Results for films with (311) faces: band gap and ionisation energy

We calculate band gap and ionisation energy for 7 films with (311) faces with PBEsol, running the unnamed code, and list the results below.

```
crystal	crystal structure	film	band gap (eV)	ionisation energy (eV)
NaLi9O5(311)	–	14 Å, Na at the surface	1.569	2.873
Li9CuO5(311)	–	14 Å, Cu at the surface	1.923	3.251
Li2O(311)	antifluorite	5.5 Å	2.256	3.647
Li9AgO5(311)	–	14 Å, Ag at the surface	1.107	4.788
Cu2O(311)	Pn-3m	6.4 Å	0.606	4.832
Si(311)	diamond	6.6 Å, H-capped	1.661	5.154
CaF2(311)	fluorite	21.2 Å	5.934	7.357
```

The band gap is largest for CaF2(311) (5.934 eV) and smallest for Cu2O(311) (0.606 eV). In this table the ionisation energy and the band gap show no clear relation.